Computed electron affinity, ionisation energy and minimum direct gap of selected films with (010) faces

The table lists the electron affinity, ionisation energy and minimum direct gap of 8 films with (010) faces, as calculated at the LDA level with SIESTA 5.4.2. All structures had been relaxed previously, using HSE06.

```
crystal,crystal structure,film,electron affinity (eV),ionisation energy (eV),minimum direct gap (eV)
Ga2O3(010),Pbcn,5.0 Å,5.51,6.76,1.25
Li3AlGa2O6(010),Cm,4.6 Å,4.15,6.43,2.38
Mg2CdSe3(010),Cc,19.0 Å,4.33,6.33,2.00
SrN6(010),Fddd,11.5 Å,2.50,5.95,3.58
CaAl2O4(010),P2_1/m,9.4 Å,1.40,5.73,4.33
Al2BAs3(010),Imm2,11.4 Å,4.11,4.78,0.91
SnPb4TeSe4(010),R3m,4.3 Å,3.48,4.75,1.28
SrCa4O5(010),C2/m,6.8 Å,0.83,3.37,2.53
```

The minimum direct gap ranges from 0.91 eV for Al2BAs3(010) to 4.33 eV for CaAl2O4(010). Crystals with a larger minimum direct gap tend to have a smaller electron affinity. A departure from this tendency is seen for Li3AlGa2O6(010) and SnPb4TeSe4(010). Although the minimum direct gap of Li3AlGa2O6(010) (2.38 eV) is larger than that of SnPb4TeSe4(010) (1.28 eV), its electron affinity is larger, at 4.15 eV against 3.48 eV. For Mg2CdSe3(010) relative to Al2BAs3(010), too, the tendency is not observed. With 2.00 eV against 0.91 eV, the minimum direct gap of Mg2CdSe3(010) is larger, whereas its electron affinity of 4.33 eV is larger than the value of 4.11 eV found for Al2BAs3(010).